Formation energy, density and mean nearest-neighbour distance computed for crystals of space group R-3c

For 16 crystals of space group R-3c, formation energy, density and mean nearest-neighbour distance were calculated with SevenNet-0 using SevenNet and are tabulated below. The mean atomic mass column comes from the formula alone.

| crystal | mean atomic mass (u) | formation energy (eV/atom) | density (g/cm³) | mean nearest-neighbour distance (Å) |
|---|---|---|---|---|
| KBe2BO3F2 | 17 | -2.8700 | 2.309 | 1.6096 |
| Mg3N2 | 20 | -0.7448 | 2.739 | 2.1022 |
| GaF3 | 32 | -2.5789 | 4.193 | 1.9198 |
| AlInO3 | 38 | -2.2148 | 6.102 | 1.9668 |
| Ca4HfO6 | 40 | -3.0780 | 4.684 | 2.1871 |
| NaBiO3 | 56 | -1.1274 | 6.641 | 2.1794 |
| Sr4HfO6 | 57 | -3.0069 | 5.840 | 2.2847 |
| KBiO3 | 59 | -1.1251 | 6.345 | 2.2654 |
| GaBiO3 | 65 | -1.4851 | 9.076 | 2.0740 |
| Rb3AgO2 | 66 | -0.9073 | 4.145 | 2.4628 |
| Ba4HfO6 | 75 | -2.9045 | 6.537 | 2.3735 |
| Lu2O3 | 80 | -3.6941 | 9.687 | 2.1853 |
| Cs6Cl4O | 87 | -1.7595 | 3.511 | 3.1317 |
| Tl2O3 | 91 | -0.6833 | 10.069 | 2.2476 |
| Bi2O3 | 93 | -1.2393 | 9.256 | 2.2948 |
| Hf3O | 138 | -1.2638 | 13.285 | 2.2427 |

The density is highest for Hf3O (13.285 g/cm³) and lowest for KBe2BO3F2 (2.309 g/cm³). A higher mean atomic mass tends to go with a higher density, with some exceptions. The trend does not hold for Cs6Cl4O and NaBiO3. Cs6Cl4O has the higher mean atomic mass, 87 u against 56 u, but its density is lower, 3.511 g/cm³ against 6.641 g/cm³. Although its atoms are heavier, Cs6Cl4O is the less dense of the two. Its volume per atom, 41.07 Å³ against 14.00 Å³ for NaBiO3, accounts for this. Another exception: Rb3AgO2 exceeds AlInO3 in mean atomic mass (66 u against 38 u), while its density of 4.145 g/cm³ is lower than the 6.102 g/cm³ of AlInO3. The volume per atom of Rb3AgO2 is 26.46 Å³, against 10.33 Å³ for AlInO3. This is why Rb3AgO2 is less dense than AlInO3 despite its heavier atoms. Along Ca4HfO6 4.684 g/cm³, Sr4HfO6 5.840 g/cm³, Ba4HfO6 6.537 g/cm³, where one element descends its group, the density rises steadily.